### Longitudinal speed of sound and shear modulus in crystals that contain aluminium

This table gives calculated values of the longitudinal speed of sound and shear modulus for 16 crystals that contain aluminium. The calculations were carried out with PBE in CP2K.

| crystal | longitudinal speed of sound (km/s) | shear modulus (GPa) |
|---|---|---|
| AlBO3 (R-3c) | 10.4 | 135.2 |
| Sc3AlC (Pm-3m) | 8.2 | 83.9 |
| AlB2AsP2 (P3m1) | 8.2 | 86.8 |
| GaAlP2 (P3m1) | 6.8 | 48.4 |
| YAl2 (cubic Laves) | 6.4 | 62.0 |
| Al4SbAs2P (I-42m) | 5.8 | 39.2 |
| Al2SbP (P-4m2) | 5.8 | 37.5 |
| Al4BiP3 (Amm2) | 5.7 | 38.6 |
| AlCuRh (Pmmm) | 5.4 | 47.1 |
| Al3Ir (Pmm2) | 5.1 | 41.9 |
| LuAl2 (cubic Laves) | 5.1 | 63.7 |
| AlPO4 (I-4) | 5.0 | 24.0 |
| AlCuTe2 (R-3m) | 4.0 | 27.3 |
| AlGa (R-3m) | 4.0 | 9.1 |
| InAlSb2 (P-4m2) | 4.0 | 24.3 |
| AlGaIn2Sb4 (Cm) | 3.7 | 22.1 |

A higher shear modulus usually goes together with a higher longitudinal speed of sound in this table. The comparison of LuAl2 with Al4SbAs2P runs against this pattern. Although LuAl2 has a higher shear modulus (63.7 GPa versus 39.2 GPa), its longitudinal speed of sound of 5.1 km/s is lower than that of Al4SbAs2P (5.8 km/s). Another case that runs against the tendency involves Al3Ir and Al2SbP. The shear modulus is higher for Al3Ir, at 41.9 GPa, than for Al2SbP, at 37.5 GPa, whereas the longitudinal speed of sound is lower for Al3Ir (5.1 km/s) than for Al2SbP (5.8 km/s). The 3 crystals that contain gallium have a mean shear modulus of 26.5 GPa, compared with 54.7 GPa for the others. The shear modulus ranges from 9.1 GPa for AlGa to 135.2 GPa for AlBO3.